Density, band gap and mean nearest-neighbour distance in crystals of space group Pm-3m that contain tellurium

The values in the following table are the density, band gap and mean nearest-neighbour distance of 13 crystals of space group Pm-3m that contain tellurium. I obtained them from PBEsol calculations carried out in Quantum ESPRESSO. Of the quantities listed, only the mean atomic mass is not a calculated value, because it is given by the formula.

```
crystal   mean atomic mass (u)  density (g/cm³)  band gap (eV)  mean nearest-neighbour distance (Å)
Li8TeO3                  19.26            2.802           1.67                                 2.19
Mg3TeC                   42.51            3.980           0.69                                 2.41
Na3TeF                   43.11            3.506           2.16                                 2.53
Li3TaTe4                 89.02            5.949           0.00                                 2.92
Rb3TeF                   80.60            4.094           2.16                                 2.96
Sn4TeSe3                104.92            6.378           0.00                                 3.01
Te5Se3                  109.36            6.600           0.00                                 3.02
Ca4Te3Se                 77.76            4.336           1.42                                 3.10
Te                      127.60            6.807           0.00                                 3.15
Sn3PbTe4                134.22            7.085           0.00                                 3.16
Sr4Te3Se                101.53            4.875           1.62                                 3.26
Ba4Te3Se                126.39            5.194           1.49                                 3.43
Ba3SrTe4                126.25            5.161           1.44                                 3.44
```

In the series Ca4Te3Se 1.42 eV, Sr4Te3Se 1.62 eV, Ba4Te3Se 1.49 eV a single element descends its group, and the band gap rises at some steps and falls at others. Where one crystal has a higher density than another, its band gap is usually smaller. The band gap of Sr4Te3Se is larger than that of Mg3TeC (1.62 eV against 0.69 eV), even though Sr4Te3Se has the higher density (4.875 g/cm³ against 3.980 g/cm³). Likewise, Ba4Te3Se runs against the tendency when set beside Ca4Te3Se: its density is higher (5.194 g/cm³ against 4.336 g/cm³), while its band gap is larger (1.49 eV against 1.42 eV).

Measured band gaps are usually larger than those calculated with PBEsol.